Listed here are 13 crystals of space group P4_2/mnm together with their lattice parameter c and mean nearest-neighbour distance, each obtained from a PBEsol calculation in SIESTA.

```
crystal  c (Å)  mean nearest-neighbour distance (Å)
CrO2     2.893                                 1.88
GeO2     2.927                                 1.90
VO2      2.813                                 1.91
ZnO      3.261                                 1.94
TiO2     2.948                                 1.95
MgO      3.301                                 1.97
NbO2     2.890                                 2.01
FeF2     2.902                                 2.03
HfO2     3.207                                 2.08
ZrO2     3.252                                 2.10
CdO      3.647                                 2.17
TiSe2    3.515                                 2.49
InP      4.182                                 2.54
```

- Of all entries, CrO2 has the smallest mean nearest-neighbour distance at 1.88 Å, and InP the largest at 2.54 Å.
- Crystals with a larger lattice parameter c mostly also have a larger mean nearest-neighbour distance.
- Not every pair follows the pattern. For ZnO and FeF2, the lattice parameters c are 3.261 Å and 2.902 Å, so ZnO has the larger lattice parameter c, yet the mean nearest-neighbour distances are 1.94 Å and 2.03 Å, and the mean nearest-neighbour distance of ZnO is the smaller one.
- For TiO2 1.95 Å, ZrO2 2.10 Å, HfO2 2.08 Å, where a single element moves down its group, the mean nearest-neighbour distance goes up at some steps and down at others.